Calculations with LDA in GPAW give the electron affinity and ionisation energy shown here. The set holds 13 sheets that contain antimony. The structures were relaxed beforehand with PBE+D3(BJ), a different method.

```
crystal                          form  electron affinity (eV)  ionisation energy (eV)
Sb2S3                        2 layers                   5.461                     5.9
BiSbSe3          parallel, Se over Se                   5.309                     5.7
ScGeSbSe4        parallel, Se over Se                   5.107                     5.2
BiSbTeSe2     turned 180°, Se over Sb                   5.043                     5.6
Sb2TeSe2                     2 layers                   5.011                     5.4
AgSbBr4                      2 layers                   4.978                     6.2
BiSbTe3       turned 180°, Te over Sb                   4.638                     5.1
SbAsTe2Se                    2 layers                   4.547                     5.0
Bi2Sb4Te6Se3                 2 layers                   4.503                     4.9
Sb2Se3                       4 layers                   4.333                     5.0
Sb4Te5Se                 single layer                   4.314                     5.0
Bi2Sb4Te9                single layer                   4.290                     5.0
BiSb3Te6                 single layer                   4.282                     5.1
```

There is a tendency here. Crystals with a higher ionisation energy mostly show a larger electron affinity too. BiSb3Te6 goes against this. Its ionisation energy is higher than that of Bi2Sb4Te6Se3, 5.1 eV against 4.9 eV. Yet its electron affinity is smaller: 4.282 eV against 4.503 eV. The same happens with AgSbBr4 and ScGeSbSe4. Here AgSbBr4 has a higher ionisation energy (6.2 eV, compared with 5.2 eV for ScGeSbSe4). Its electron affinity, however, is smaller. The values are 4.978 eV for AgSbBr4 and 5.107 eV for ScGeSbSe4.